Calculated values of change in volume per atom and distance to the site's neighbours follow for 9 point defects in crystals that contain silicon. Method: PET-OMat-S. Program: UPET.

| crystal | crystal structure | defect | change in volume (%) | mean distance to neighbours (Å) |
|---|---|---|---|---|
| SiGe2 | P3m1 | 12.5% Sb | 5.3 | 2.65 |
| PtIrSi2 | P2_1/m | 12.5% Ga | 0.9 | 2.58 |
| NbSi2 | P6_222 | 16.7% As | 2.0 | 2.90 |
| OsSi | P2_13 | 12.5% Co | -2.6 | 2.37 |
| SiGeSn | P3m1 | 25% B | -6.1 | 2.31 |
| Si2Sn | Pm | Bi-doped, cell of 24 atoms | 1.2 | 2.78 |
| Si2Ge9C | P3m1 | P-doped, cell of 36 atoms | 0.0 | 2.42 |
| Ti4Si3Ge | Pmmm | 12.5% Nb | 1.4 | 2.83 |
| Si3Pb | R3m | 8.33% As | 1.4 | 2.65 |

The distance to the site's neighbours ranges from 2.31 Å for SiGeSn with 25% B to 2.90 Å for NbSi2 with 16.7% As. The tendency is for the distance to the site's neighbours to be larger in crystals whose change in volume per atom is larger. One exception: SiGe2 with 12.5% Sb has a larger change in volume per atom than Ti4Si3Ge with 12.5% Nb, 5.3 % against 1.4 %, but a smaller distance to the site's neighbours, 2.65 Å against 2.83 Å.